# Calculated maximum atomic spin moment and gap between filled and empty levels, point defects in crystals that contain magnesium

We calculate maximum atomic spin moment and gap between filled and empty levels for 6 point defects in crystals that contain magnesium with vdW-DF2, running SIESTA 5.4.2, and list the results below. The structures come from an earlier relaxation with r2SCAN, a different method from the one used here.

| crystal | crystal structure | defect | max. spin moment of an atom (μB) | gap between filled and empty levels (eV) |
|---|---|---|---|---|
| MgCdSn2O6 | R3 | V-doped, cell of 40 atoms | 0.90 | 0.1 |
| Mg5ZnO6 | C2/m | N-doped, cell of 24 atoms | 0.54 | 0.0 |
| MgSiAs2 | I-42d | Ge-doped, cell of 32 atoms | 0.46 | 0.2 |
| MgScGaO4 | Imma | Ga vacancy, cell of 27 atoms | 0.49 | 0.0 |
| CaMgF4 | P4/mmm | Sc-doped, cell of 24 atoms | 0.71 | 0.0 |
| MgCdS2 | P3m1 | P-doped, cell of 36 atoms | 0.59 | 0.4 |

The maximum atomic spin moment and the gap between filled and empty levels vary here without any clear connection. For the 3 entries that contain oxygen, the mean gap between filled and empty levels comes to 0.0 eV. The other entries give 0.2 eV.